Each row gives distance to the site's neighbours, change in volume per atom and density of states near the Fermi level for one of 11 point defects in crystals that contain sulfur. The values come from r2SCAN calculations in VASP.

| crystal | crystal structure | defect | mean distance to neighbours (Å) | change in volume (%) | DOS within 0.4 eV of the Fermi level (states/eV per atom) |
|---|---|---|---|---|---|
| NbSnS2 | P6_3/mmc | 6.25% O | 2.09 | −0.669 | 0.256 |
| Ni3S4 | Fd-3m | 8.33% Fe | 2.10 | −0.581 | 0.543 |
| Co2CuS4 | spinel | 25% Si | 2.29 | 2.006 | 0.408 |
| Cu3SbS4 | I-42m | Sn-doped, cell of 32 atoms | 2.43 | −0.301 | 0.308 |
| Ti3NiS6 | R-3 | 16.7% Pt | 2.45 | 1.278 | 0.502 |
| AlMo4S8 | F-43m | Br-doped, cell of 26 atoms | 2.49 | 0.733 | 0.278 |
| Cu3AsS4 | P-43m | Cd-doped, cell of 32 atoms | 2.51 | 3.146 | 0.295 |
| MgCu3Se2S2 | P3m1 | Bi-doped, cell of 32 atoms | 2.64 | 2.222 | 0.579 |
| NiSbS | P2_13 | 25% Pb | 2.65 | 0.946 | 0.454 |
| V5S4 | I4/m | Sn-doped, cell of 27 atoms | 2.66 | 4.231 | 0.664 |
| Pd4Se3S5 | R3 | 10% I | 2.68 | 2.825 | 0.563 |

The change in volume per atom and the distance to the site's neighbours tend to increase together in this table. The tendency does not hold for Co2CuS4 with 25% Si and Br-doped AlMo4S8. Here Co2CuS4 with 25% Si has the larger change in volume per atom, 2.006 % against 0.733 %, but a smaller distance to the site's neighbours, 2.29 Å against 2.49 Å. Another case is Cd-doped Cu3AsS4 compared with NiSbS with 25% Pb. Cd-doped Cu3AsS4 has the larger change in volume per atom of the two, 3.146 %, while NiSbS with 25% Pb has 0.946 %. However, the distance to the site's neighbours of Cd-doped Cu3AsS4 is 2.51 Å, which is smaller than the value for NiSbS with 25% Pb, 2.65 Å.